Films that contain gallium: surface energy and mean nearest-neighbour distance

Listed here are 10 films that contain gallium with their surface energy and mean nearest-neighbour distance. The values come from calculations with PET-OMAD-S, run in UPET 0.3.1.

\begin{tabular}{lrrrr}
\hline
crystal & crystal structure & film & surface energy (J/m²) & mean nearest-neighbour distance (Å) \\
\hline
Ga2Te3(11-20) & R-3m & 4.1 Å & 0.1 & 2.6170 \\
GaInSbAs(11-20) & P3m1 & 6.6 Å & 0.4 & 2.5544 \\
GaInBiAs(11-20) & R3m & 6.6 Å & 0.4 & 2.5684 \\
AlGa2Sb3(100) & Imm2 & 8.7 Å & 0.5 & 2.6433 \\
Ga2In3AsP4(11-20) & R3m & 8.2 Å & 0.6 & 2.4275 \\
Ca2GaSb(010) & Amm2 & 9.2 Å & 0.7 & 2.9091 \\
Al2GaAs2P(010) & Imm2 & 18.0 Å & 0.8 & 2.3914 \\
GaP(0001) & R-3m & 6.4 Å & 1.0 & 2.2414 \\
Sc3Ga2N5(110) & I4/mmm & 8.8 Å & 1.1 & 2.1243 \\
ScAlGaN3(010) & C2/c & 13.9 Å & 1.9 & 2.0408 \\
\hline
\end{tabular}

Of the crystals listed, ScAlGaN3(010) has the highest surface energy, 1.9 J/m², and Ga2Te3(11-20) the lowest, 0.1 J/m². Crystals with a higher surface energy tend to have a smaller mean nearest-neighbour distance. Compared with GaInSbAs(11-20), Ca2GaSb(010) has a higher surface energy, 0.7 J/m² against 0.4 J/m². Even so, its mean nearest-neighbour distance of 2.9091 Å is larger than that of GaInSbAs(11-20), 2.5544 Å.